# Calculated lattice parameter a and density for crystals with the rutile structure

Listed below are 7 crystals with the rutile structure with their lattice parameter a and density, as calculated with PET-MAD-S 1.6+D3(BJ) in UPET. The mean atomic mass came from the formula alone and needed no calculation.

| crystal | a (Å) | density (g/cm³) | mean atomic mass (u) |
|---|---|---|---|
| MgCl2 | 5.901 | 2.457 | 31.7 |
| SnO2 | 4.742 | 6.952 | 50.2 |
| RuSn2 | 6.591 | 8.035 | 112.8 |
| TiO2 | 4.582 | 4.287 | 26.6 |
| SiO2 | 4.174 | 4.303 | 20.0 |
| MgF2 | 4.602 | 3.225 | 20.8 |
| GeO2 | 4.399 | 6.265 | 34.9 |

The lattice parameter a ranged from 4.174 Å for SiO2 to 6.591 Å for RuSn2. The crystals with the higher mean atomic mass generally also had the larger lattice parameter a. Not every crystal followed this tendency. GeO2, with a mean atomic mass of 34.9 u, had a higher mean atomic mass than MgF2 (20.8 u), yet its lattice parameter a of 4.399 Å was smaller than the 4.602 Å of MgF2. A mean lattice parameter a of 4.474 Å was found for the 4 crystals that contain oxygen, compared with 5.698 Å for the remainder.